Below are calculated values for 11 crystals of space group I-4 that contain tellurium. The table gives the effective hole mass, formation energy and band gap, computed with PBE in VASP. The mean atomic mass column is not computed. It is fixed by the chemical formula.

| crystal | mean atomic mass (u) | hole mass (mₑ) | formation energy (eV/atom) | band gap (eV) |
|---|---|---|---|---|
| AlGaCu2Te4 | 92 | 0.2 | -0.3141 | 0.524 |
| AlGaAg2Te4 | 103 | 0.2 | -0.3235 | 0.568 |
| ZnIn2Te4 | 115 | 0.2 | -0.3779 | 0.828 |
| Ga2CdTe4 | 109 | 0.2 | -0.3790 | 1.031 |
| ZnGa2Te4 | 102 | 0.2 | -0.3798 | 1.012 |
| MgZnCd2Te4 | 103 | 0.2 | -0.5585 | 1.094 |
| NaLiGa2Te4 | 85 | 0.4 | -0.5958 | 1.486 |
| Zn4TeSe2S | 72 | 0.2 | -0.6454 | 1.151 |
| Li2AlGaTe4 | 78 | 0.4 | -0.6751 | 1.701 |
| Sc2CdTe4 | 102 | 2.5 | -0.7922 | 1.397 |
| CsLiTeO4 | 47 | 2.8 | -1.4758 | 2.851 |

In general, a higher formation energy goes with a smaller band gap. Ga2CdTe4 and ZnGa2Te4 break the tendency. With -0.3790 eV/atom, Ga2CdTe4 has a higher formation energy than ZnGa2Te4, which has -0.3798 eV/atom. Yet the band gap of Ga2CdTe4, 1.031 eV, is larger than that of ZnGa2Te4, 1.012 eV. The mean band gap is 2.013 eV for the 3 crystals that contain lithium, and 0.951 eV for the others. Of all crystals in the table, CsLiTeO4 has the largest band gap and AlGaCu2Te4 the smallest.